# Computed mean nearest-neighbour distance and work function, films that contain silver

The table lists the mean nearest-neighbour distance and work function of 11 films that contain silver, calculated with PBEsol in CP2K 2026.2.

```
crystal         crystal structure                     film  mean nearest-neighbour distance (Å)  work function (eV)
AlIn2Ag2(0001)                  –  12 Å, Al at the surface                               2.8045                 4.3
InAg2(001)                      –   7 Å, Ag at the surface                               2.8539                 4.0
Al5Ag(100)                   C2/m                   14.1 Å                               2.8295                 4.1
NiCuAgSn(100)              Pmn2_1                    8.7 Å                               2.5919                 4.6
In3Ag2(0001)                    –  12 Å, In at the surface                               2.8778                 4.1
In2Ag2Sn(0001)                  –  12 Å, Sn at the surface                               2.8472                 4.0
CoAgAs4(010)               P2_1/c                   12.0 Å                               2.3351                 4.6
CuAg2Sn(100)                 Pmmn                    6.9 Å                               2.8134                 4.6
AgAu2Sn(10-10)                  –   8 Å, Ag at the surface                               2.7173                 4.6
In2Ag2Sb(0001)                  –  12 Å, Sb at the surface                               2.8481                 4.2
Ag4Au3Sn8(001)                  –  10 Å, Ag at the surface                               2.7533                 4.3
```

Crystals with a larger mean nearest-neighbour distance mostly have a smaller work function. In3Ag2(0001) and In2Ag2Sn(0001) go against it. Although the mean nearest-neighbour distance of In3Ag2(0001) (2.8778 Å) is larger than that of In2Ag2Sn(0001) (2.8472 Å), its work function (4.1 eV) is larger than the 4.0 eV of In2Ag2Sn(0001). Likewise, CuAg2Sn(100) has a larger mean nearest-neighbour distance than Ag4Au3Sn8(001), 2.8134 Å compared with 2.7533 Å, and still its work function is larger, 4.6 eV compared with 4.3 eV.